The mean nearest-neighbour distance and surface energy of 11 films with (100) faces follow, all computed in the chgnet package with CHGNet 0.3.0.

| crystal | crystal structure | film | mean nearest-neighbour distance (Å) | surface energy (J/m²) |
|---|---|---|---|---|
| Ti2BC(100) | P2_1/m | 13.1 Å | 2.02 | 1.446 |
| Zr2N(100) | rutile | 10.7 Å | 2.23 | 1.224 |
| VPd3(100) | I4/mmm | 5.7 Å | 2.67 | 1.110 |
| Sr2TiSnO6(100) | I4/m | 11.3 Å | 2.07 | 0.858 |
| HfSnO4(100) | Cmmm | 16.9 Å | 2.05 | 0.856 |
| TiO(100) | C2/m | 14.1 Å | 1.97 | 0.735 |
| Pd4S(100) | P-42_1c | 7.8 Å | 2.29 | 0.704 |
| CaMnSn(100) | P4/nmm | 6.7 Å | 2.88 | 0.645 |
| ZrTiO4(100) | I-4m2 | 7.8 Å | 1.93 | 0.528 |
| Al2BAsP2(100) | Imm2 | 3.7 Å | 2.09 | 0.439 |
| Zn2CdS3(100) | I-4m2 | 3.9 Å | 2.29 | 0.259 |

The mean nearest-neighbour distance is largest for CaMnSn(100), at 2.88 Å, and smallest for ZrTiO4(100), at 1.93 Å. No clear trend links mean nearest-neighbour distance to surface energy in this table. The surface energy of Ti2BC(100), 1.446 J/m², differs clearly from that of HfSnO4(100), 0.856 J/m², although their mean nearest-neighbour distances are close (2.02 Å and 2.05 Å).